Table of shear modulus, density of states near the Fermi level and volume per atom for crystals of two elements

The table lists the shear modulus, density of states near the Fermi level and volume per atom of 19 crystals of two elements. All values come from calculations with r2SCAN in VASP.

| crystal | shear modulus (GPa) | DOS within 0.2 eV of the Fermi level (states/eV per atom) | volume per atom (Å³) |
|---|---|---|---|
| Co4N (Pm-3m) | 69.5 | 1.0 | 10.20 |
| BiO2 (I4_1/amd) | 18.2 | 0.2 | 17.57 |
| TiC (rock salt) | 192.2 | 0.1 | 10.17 |
| Mn3Sn (Cu3Au type) | 42.3 | 1.1 | 16.68 |
| VB2 (P6/mmm) | 254.3 | 0.4 | 7.77 |
| PdS (wurtzite) | 6.9 | 0.8 | 19.07 |
| IrO2 (I4_1/amd) | 78.9 | 0.6 | 12.26 |
| LaB6 (Pm-3m) | 139.9 | 0.1 | 10.23 |
| TaV2 (cubic Laves) | 33.6 | 1.3 | 14.96 |
| TaC (NiAs type) | 187.8 | 0.4 | 11.75 |
| SiPb3 (P-4m2) | 11.3 | 0.2 | 35.85 |
| NiPd (P4/mmm) | 77.2 | 1.3 | 12.94 |
| Cr2Al (I4/mmm) | 111.4 | 0.8 | 12.28 |
| Al2Ru (antifluorite) | 44.8 | 0.4 | 16.43 |
| AlPd (CsCl type) | 59.1 | 0.3 | 14.21 |
| Si3Pb (P-4m2) | 44.8 | 0.0 | 24.55 |
| Al2Ir (antifluorite) | 45.7 | 0.4 | 16.69 |
| TaIr5 (C2/m) | 201.2 | 0.8 | 14.77 |
| TaS (I4_1md) | 101.6 | 0.5 | 15.36 |

The table places VB2 at the top in shear modulus with 254.3 GPa and PdS at the bottom with 6.9 GPa. The shear modulus and the volume per atom mostly run in opposite directions: a higher shear modulus usually comes with a smaller volume per atom.

TaIr5 runs against this trend. Its shear modulus is higher than that of Co4N (201.2 GPa against 69.5 GPa), yet its volume per atom is larger (14.77 Å³ against 10.20 Å³). The tendency fails for Al2Ir and TaV2 too. Here Al2Ir has the higher shear modulus, 45.7 GPa against 33.6 GPa, but its volume per atom (16.69 Å³) is larger than that of TaV2 (14.96 Å³).